**Calculated band gap and lattice parameter a of crystals of space group P3m1 that contain phosphorus**

For 9 crystals of space group P3m1 that contain phosphorus, the band gap and lattice parameter a come from calculations with SCAN+rVV10 in VASP. The table collects them.

| crystal | band gap (eV) | a (Å) |
|---|---|---|
| AlGaBP3 | 1.26 | 3.6442 |
| AlPbP | 0.00 | 3.7661 |
| AlSiP | 1.28 | 3.8480 |
| AlGeP | 0.91 | 3.9024 |
| Al2GaInP4 | 1.52 | 3.9138 |
| AlGaInP3 | 1.46 | 3.9452 |
| AlGaTlP3 | 0.84 | 3.9679 |
| AlIn3P4 | 1.50 | 4.0701 |
| GaInSbP | 0.00 | 4.2023 |

In this table, the lattice parameter a and the band gap show no clear relation.